For 12 crystals of space group P6_3mc, this entry gives formation energy, volume per atom, density and band gap as obtained from optB88-vdW calculations in CP2K 2026.2.

```json
[
  {"crystal": "VAlC2", "formation energy (eV/atom)": -0.0699, "volume per atom (Å³)": 11.823, "density (g/cm³)": 3.580, "band gap (eV)": 0.683},
  {"crystal": "GaInS2", "formation energy (eV/atom)": -0.7212, "volume per atom (Å³)": 24.703, "density (g/cm³)": 4.179, "band gap (eV)": 0.697},
  {"crystal": "NbAlC2", "formation energy (eV/atom)": -0.1107, "volume per atom (Å³)": 13.302, "density (g/cm³)": 4.491, "band gap (eV)": 0.517},
  {"crystal": "GaInSe2", "formation energy (eV/atom)": -0.5394, "volume per atom (Å³)": 28.276, "density (g/cm³)": 5.028, "band gap (eV)": 0.155},
  {"crystal": "ZrTeSe", "formation energy (eV/atom)": -1.1071, "volume per atom (Å³)": 29.166, "density (g/cm³)": 5.652, "band gap (eV)": 0.000},
  {"crystal": "MoTeS", "formation energy (eV/atom)": -0.5776, "volume per atom (Å³)": 22.124, "density (g/cm³)": 6.395, "band gap (eV)": 0.446},
  {"crystal": "MoTeSe", "formation energy (eV/atom)": -0.4032, "volume per atom (Å³)": 24.332, "density (g/cm³)": 6.882, "band gap (eV)": 0.756},
  {"crystal": "TaAlC2", "formation energy (eV/atom)": -0.2314, "volume per atom (Å³)": 13.146, "density (g/cm³)": 7.325, "band gap (eV)": 0.937},
  {"crystal": "WSe2", "formation energy (eV/atom)": -0.5360, "volume per atom (Å³)": 21.470, "density (g/cm³)": 8.811, "band gap (eV)": 1.069},
  {"crystal": "ReTeS", "formation energy (eV/atom)": -0.0509, "volume per atom (Å³)": 21.642, "density (g/cm³)": 8.846, "band gap (eV)": 0.000},
  {"crystal": "WTeSe", "formation energy (eV/atom)": -0.2637, "volume per atom (Å³)": 24.165, "density (g/cm³)": 8.943, "band gap (eV)": 0.900},
  {"crystal": "MoN", "formation energy (eV/atom)": -0.6552, "volume per atom (Å³)": 10.196, "density (g/cm³)": 8.954, "band gap (eV)": 0.000}
]
```

No clear relation between density and volume per atom appears in this table. For any crystal, the density follows from two numbers: the mean atomic mass and the volume per atom. Their quotient, with u and Å³, times 1.6605 is the density in g/cm³.

Down one group of the periodic table, with only one element changed, the density rises at each step: VAlC2 3.580 g/cm³, NbAlC2 4.491 g/cm³, TaAlC2 7.325 g/cm³. Among the 3 crystals that contain carbon, the density averages 5.132 g/cm³. The remaining crystals average 7.077 g/cm³.